## A table of mean nearest-neighbour distance, formation energy and density for crystals of three elements

The table lists the mean nearest-neighbour distance, formation energy and density of 9 crystals of three elements, calculated with r2SCAN in VASP. The mean atomic mass was not calculated with the method above. It follows from the chemical formula.

| crystal | mean atomic mass (u) | mean nearest-neighbour distance (Å) | formation energy (eV/atom) | density (g/cm³) |
|---|---|---|---|---|
| Y5GaN6 (Amm2) | 49.86 | 2.21 | −1.5789 | 5.105 |
| Zn3HgS4 (P6_3mc) | 65.62 | 2.36 | −0.7724 | 5.184 |
| Ga3Sb2As (I-4m2) | 87.94 | 2.57 | −0.2748 | 5.460 |
| W2S3O3 (Fmmm) | 63.98 | 2.07 | −1.0910 | 5.648 |
| GaInSe2 (R3m) | 85.62 | 2.80 | −0.4572 | 5.696 |
| Ge2Sn5C3 (R3m) | 77.48 | 2.18 | 0.5895 | 6.014 |
| ScCdGe (P6_3mc) | 76.67 | 2.79 | −0.3614 | 6.438 |
| In2AuSb3 (Imm2) | 131.98 | 2.72 | −0.0644 | 6.641 |
| Eu2AlHg (Heusler) | 132.87 | 3.32 | −0.4330 | 7.853 |

As a tendency, the formation energy increases with the mean atomic mass, so crystals with a higher mean atomic mass mostly show a higher formation energy. An exception is Eu2AlHg, whose mean atomic mass of 132.87 u is higher than that of Ge2Sn5C3 (77.48 u), while its formation energy, −0.4330 eV/atom, is lower than that of Ge2Sn5C3, 0.5895 eV/atom. Ge2Sn5C3 and ScCdGe have nearly the same mean atomic mass (77.48 u and 76.67 u) but clearly different formation energies (0.5895 eV/atom and −0.3614 eV/atom). The formation energy ranges from −1.5789 eV/atom for Y5GaN6 to 0.5895 eV/atom for Ge2Sn5C3.